The table lists the density and lattice parameter a of 12 crystals of space group F-43m that contain sulfur, calculated with PBE in VASP. No calculation is needed for the mean atomic mass, which is determined by the formula.

\begin{tabular}{lrrr}
\hline
crystal & density (g/cm³) & mean atomic mass (u) & a (Å) \\
\hline
SiS5 & 1.870 & 31.4 & 8.7467 \\
ScSiS4 & 3.154 & 33.5 & 7.5116 \\
ZnS7 & 3.071 & 36.2 & 8.5585 \\
Li5BiS & 2.329 & 39.4 & 9.2298 \\
TiMoS4 & 4.947 & 45.3 & 7.1491 \\
NdS5 & 4.855 & 50.8 & 7.4684 \\
In2SiS5 & 2.415 & 52.3 & 10.4764 \\
NbInS4 & 5.042 & 56.0 & 7.6205 \\
Ge5S & 5.488 & 65.9 & 7.8203 \\
InReS4 & 6.851 & 71.5 & 7.4653 \\
BiSbS4 & 6.428 & 76.5 & 7.7978 \\
TaPtS4 & 8.844 & 84.0 & 7.2344 \\
\hline
\end{tabular}

As a rule, though not always, a larger lattice parameter a comes with a lower density. Compare Ge5S and ScSiS4: the lattice parameter a is larger for Ge5S (7.8203 Å as opposed to 7.5116 Å), yet the density of Ge5S is higher, at 5.488 g/cm³ against 3.154 g/cm³. Likewise, BiSbS4 has a larger lattice parameter a than TiMoS4 (7.7978 Å and 7.1491 Å respectively), although its density, 6.428 g/cm³, is higher than the 4.947 g/cm³ found for TiMoS4. Although the lattice parameter a is nearly equal for ScSiS4 and InReS4 (7.5116 Å against 7.4653 Å), their density differs markedly: 3.154 g/cm³ against 6.851 g/cm³. The largest lattice parameter a here belongs to In2SiS5 (10.4764 Å), and the smallest to TiMoS4 (7.1491 Å). The 3 crystals that contain silicon have a mean lattice parameter a of 8.9116 Å. For the remainder the mean is 7.8160 Å.

The densities are probably slightly low, since PBE usually gives volumes a little larger than measured.